A table of ionisation energy and electron affinity for films that contain germanium

For 10 films that contain germanium, the table gives the ionisation energy and electron affinity. These are calculated values, obtained with PBEsol in CP2K. The structures used here come from an earlier relaxation with r2SCAN.

| crystal | crystal structure | film | ionisation energy (eV) | electron affinity (eV) |
|---|---|---|---|---|
| HfGeO4(010) | Cmmm | 13.3 Å | 7.3 | 5.9 |
| SiGeO4(001) | P-42_1m | 11.2 Å | 6.5 | 5.5 |
| GeSnO4(100) | I-4m2 | 5.9 Å | 6.2 | 5.0 |
| Ge2SiN4(010) | P2_1/m | 6.0 Å | 6.2 | 4.8 |
| TiNiGe(110) | half-Heusler | 9.9 Å | 4.2 | 4.2 |
| Ge2Sb2Te5(010) | Cm | 6.0 Å | 4.7 | 3.9 |
| Si2GeSnC2(100) | I-4m2 | 3.5 Å | 4.1 | 3.7 |
| Si3Ge2(001) | C2/m | 10.7 Å, H-capped | 4.9 | 3.7 |
| SiGe2(001) | C2/c | 9.7 Å, H-capped | 4.1 | 3.2 |
| Sc2HfGeO7(010) | Cm | 4.4 Å | 5.7 | 2.4 |

Taking only the 4 crystals that contain oxygen, the mean ionisation energy is 6.4 eV. The remaining crystals average 4.7 eV. If you sort the crystals by ionisation energy, the electron affinity mostly increases along with it, though a few crystals break the pattern. Compare Sc2HfGeO7(010) and TiNiGe(110). The ionisation energy is higher for Sc2HfGeO7(010) (5.7 eV against 4.2 eV), but the electron affinity of Sc2HfGeO7(010) is smaller (2.4 eV against 4.2 eV), contrary to the trend.